# Computed density and volume per atom for crystals of two elements

We calculated the density and volume per atom of 8 crystals of two elements with WC, using Quantum ESPRESSO 7.5. The results are given in the table. The mean atomic mass is not a calculated result. It follows from the formula.

```
crystal    structure  density (g/cm³)  mean atomic mass (u)  volume per atom (Å³)
BeS      zinc blende              2.4                  20.5                  14.3
GaN      zinc blende              6.1                  41.9                  11.4
GaP      zinc blende              4.1                  50.3                  20.2
MgSe       rock salt              4.2                  51.6                  20.2
KBr        rock salt              2.7                  59.5                  35.9
RbCl       rock salt              2.9                  60.5                  35.1
RbBr       rock salt              3.4                  82.7                  40.2
KI         rock salt              3.1                  83.0                  44.1
```

The largest volume per atom in the table is that of KI, 44.1 Å³. The smallest is that of GaN, 11.4 Å³. Crystals with a larger volume per atom mostly have a higher mean atomic mass as well. An exception is BeS. Its volume per atom is larger than that of GaN (14.3 Å³ against 11.4 Å³), but its mean atomic mass is lower: 20.5 u against 41.9 u. Crystals that have the rock-salt structure (5 of them) have a mean volume per atom of 35.1 Å³, compared with 15.3 Å³ for the others.